# Table of bulk modulus, density and shear modulus for crystals of space group Pm

The bulk modulus, density and shear modulus given here for 18 crystals of space group Pm are calculated values, obtained with MACE-MPA-0 in MACE 0.3.16.

```
crystal,bulk modulus (GPa),density (g/cm³),shear modulus (GPa)
MgCd5Se3S3,45,4.59,14.30
ZnBeCd2Se4,52,5.10,19.81
Al2In2SbAs2P,61,4.55,26.18
ZnCd2CuGe2O8,73,6.44,36.77
MgZn2SnO4,75,4.97,19.22
Al2In2AsP3,78,3.88,33.33
GdYH2O4,112,5.56,55.02
Pd2Pt2SiGe3,137,10.88,45.79
ZrHfSiGe,141,8.57,92.36
Cu3AgRh2,148,10.08,55.32
VPdPt2Si2Ge2,150,9.98,56.06
Al2B2PN3,156,3.09,70.53
Al2Ni2Cu3Pt3,163,11.65,61.03
Pt5IrSiGe2,172,16.08,30.21
FeCo2Ni2Ru,188,9.29,90.29
Nb3NiSi4,196,6.39,72.40
Ta2Nb2AsP3,210,9.30,116.11
Ta4NbV3C4,242,10.93,94.33
```

Among the crystals listed, Ta2Nb2AsP3 has the highest shear modulus, at 116.11 GPa, and MgCd5Se3S3 the lowest, at 14.30 GPa. As a rule, crystals whose shear modulus is higher also have a higher bulk modulus. The tendency is not followed by ZrHfSiGe and Pt5IrSiGe2. Although the shear modulus of ZrHfSiGe is higher (92.36 GPa against 30.21 GPa), its bulk modulus is lower than that of Pt5IrSiGe2 (141 GPa against 172 GPa). The 3 crystals that contain niobium have a mean shear modulus of 94.28 GPa, against 47.08 GPa for the remaining ones.